### Calculated effective hole mass, minimum direct gap and formation energy of crystals that contain scandium

For each of 8 crystals that contain scandium, we calculated the effective hole mass, minimum direct gap and formation energy with PBEsol, using VASP, and the results are collected in the table below.

| crystal | hole mass (mₑ) | minimum direct gap (eV) | formation energy (eV/atom) |
|---|---|---|---|
| Lu4ScAl2GaO12 (R3) | 1.8 | 3.97 | -3.291 |
| ScTaO4 (Cmmm) | 2.1 | 2.54 | -3.237 |
| KScTi2O6 (Amm2) | 1.6 | 2.99 | -3.003 |
| Sc2AlBiO6 (P-6m2) | 0.9 | 2.04 | -2.625 |
| ScTi2AuO6 (Pmm2) | 1.4 | 1.89 | -2.496 |
| ScNO4 (I4_1/amd) | 2.4 | 3.36 | -1.492 |
| Sc3V3N8 (P-6) | 1.2 | 1.12 | -1.123 |
| ScGaBN3 (P-3m1) | 1.0 | 0.73 | -0.369 |

As a rule, though not without exceptions, the crystals whose formation energy is higher have a smaller minimum direct gap. Look at ScNO4 and ScTaO4 to see that the rule is not strict: ScNO4 has a higher formation energy (-1.492 eV/atom against -3.237 eV/atom), but a larger minimum direct gap (3.36 eV against 2.54 eV). The formation energy of Lu4ScAl2GaO12, -3.291 eV/atom, is close to the -3.237 eV/atom of ScTaO4, but the two crystals are clearly apart in minimum direct gap, with 3.97 eV and 2.54 eV. The mean minimum direct gap is 1.74 eV for the 3 crystals that contain nitrogen and 2.69 eV for all other crystals in the table. At one end of the range is Lu4ScAl2GaO12, whose minimum direct gap is largest in the table at 3.97 eV, and at the other end is ScGaBN3, whose minimum direct gap is smallest, at 0.73 eV.